The table lists the work function and density of states near the Fermi level of 6 sheets that contain sulfur, calculated with LDA in VASP. These calculations use structures previously relaxed with PBE.

```
crystal   work function (eV)  DOS within 0.2 eV of the Fermi level (states/eV per atom)
ZrVSe2S2                5.77                                                       0.63
HfVSe2S2                5.78                                                       0.58
VSnSe2S2                5.85                                                       0.55
VMoS4                   6.22                                                       0.54
NbSnS4                  5.95                                                       0.47
VPtSe2S2                5.67                                                       0.40
```

We see no clear trend linking the work function to the density of states near the Fermi level in these data. The work function ranges from 5.67 eV for VPtSe2S2 up to 6.22 eV for VMoS4.